Calculated with PET-OMat-S in UPET 0.3.1, the Debye temperature, Poisson's ratio and density of 20 crystals of space group P2/m are collected in the table below.

| crystal | elastic Debye temperature (K) | Poisson's ratio | density (g/cm³) |
|---|---|---|---|
| LuScBiP | 197.84 | 0.35 | 8.0 |
| CoNiPd2 | 376.34 | 0.30 | 10.3 |
| ZnCo3F8 | 408.43 | 0.34 | 4.5 |
| FeNiPt2 | 339.44 | 0.23 | 15.2 |
| CaScBiTe2Se2 | 212.38 | 0.24 | 5.5 |
| Zr3HfCu2 | 285.49 | 0.32 | 8.3 |
| BaSrMg4Sb4 | 247.59 | 0.24 | 4.2 |
| GaAlSb2 | 245.89 | 0.26 | 4.6 |
| Fe2CoPd | 363.69 | 0.34 | 9.1 |
| Y3Sc2InN6 | 602.57 | 0.23 | 5.7 |
| Ta7W | 198.17 | 0.40 | 16.8 |
| CoNiRu2Si8 | 353.07 | 0.40 | 5.3 |
| CoNiPt | 366.76 | 0.30 | 13.7 |
| TiPdTe2S2 | 217.10 | 0.25 | 5.7 |
| CrCoSb4 | 287.01 | 0.19 | 7.8 |
| NiAu3Sn4 | 170.59 | 0.37 | 10.6 |
| ZrHfN2 | 519.06 | 0.27 | 10.4 |
| TiTa2VO8 | 500.98 | 0.30 | 7.0 |
| Co2NiRuSi8 | 434.61 | 0.36 | 5.1 |
| LiV2AgO4 | 334.04 | 0.40 | 4.7 |

The highest density in the table belongs to Ta7W (16.8 g/cm³), the lowest to BaSrMg4Sb4 (4.2 g/cm³). For this set of crystals, density and Debye temperature vary without any clear connection. With almost equal density (10.6 g/cm³ for NiAu3Sn4, 10.4 g/cm³ for ZrHfN2), the two still differ clearly in Debye temperature: 170.59 K and 519.06 K.

It remains open from these calculations whether each crystal can be made. Several of them exist only on paper.